For 7 crystals that contain nitrogen we calculated mean nearest-neighbour distance, minimum direct gap and effective electron mass with PBEsol, using VASP 6.6.1, and collected the results in the table.

```
crystal,structure,mean nearest-neighbour distance (Å),minimum direct gap (eV),electron mass (mₑ)
Y2AlBN4,Pm,1.8543,0.551,0.533
InBN2,R3m,1.7009,0.824,0.170
Ga3P2N,Cc,2.0955,1.073,0.119
GaB2PN2,Cm,1.5461,1.118,0.673
ScGa3In2N6,P31m,1.9892,1.462,0.190
YGaN2,C2/m,2.0595,1.748,0.417
ScBN2,Pna2_1,1.6903,1.828,0.927
```

For the mean nearest-neighbour distance, the two ends of the table are GaB2PN2 at 1.5461 Å and Ga3P2N at 2.0955 Å. Crystals with a larger mean nearest-neighbour distance mostly have a smaller effective electron mass. YGaN2 and InBN2 go against this. The mean nearest-neighbour distance is 2.0595 Å for YGaN2 and 1.7009 Å for InBN2, while the effective electron mass is 0.417 mₑ for YGaN2 and 0.170 mₑ for InBN2, so YGaN2 has the larger effective electron mass despite its larger mean nearest-neighbour distance. Compare InBN2 and ScBN2. Their mean nearest-neighbour distances are nearly equal (1.7009 Å against 1.6903 Å), yet the effective electron mass of InBN2 is 0.170 mₑ and that of ScBN2 is 0.927 mₑ.